**Mean nearest-neighbour distance, density and Poisson's ratio of crystals that contain cobalt from calculation**

Calculations with r2SCAN in the unnamed code supplied the mean nearest-neighbour distance, density and Poisson's ratio shown here for 15 crystals that contain cobalt.

```
crystal,mean nearest-neighbour distance (Å),density (g/cm³),Poisson's ratio
Sc3CoCu2 (P-3m1),2.71,5.5,0.32
Nb6CoRh (Pm-3),2.61,9.0,0.31
TiMnCo4Sn2 (P4/mmm),2.60,8.8,0.27
NbCo4Mo (C2/m),2.54,9.2,0.33
Al2CoRu (P4/mmm),2.51,7.2,0.24
Mn4Co3Pt (P4/mmm),2.50,9.9,0.28
Mn4Co3Ni (P4/mmm),2.47,8.1,0.26
TaCo6W (P-6m2),2.46,13.1,0.28
TiCo6Mo (P-6m2),2.44,9.3,0.28
TiBeCo2 (Heusler),2.40,6.8,0.25
LiCoIrSi (R-3m),2.36,10.8,0.25
CoNi2IrSi8 (R-3m),2.32,6.1,0.32
MgCo2O4 (Pmmn),1.91,5.2,0.36
Co2C (Pnnm),1.88,8.1,0.31
MnCoF6 (R-3),1.84,4.0,0.11
```

- Between Poisson's ratio and mean nearest-neighbour distance, the table shows no evident link.
- Splitting the table, the 4 crystals that contain manganese average 0.23 in Poisson's ratio, while the others average 0.30.
- MgCo2O4 has the highest Poisson's ratio in the table, at 0.36, and MnCoF6 the lowest, at 0.11.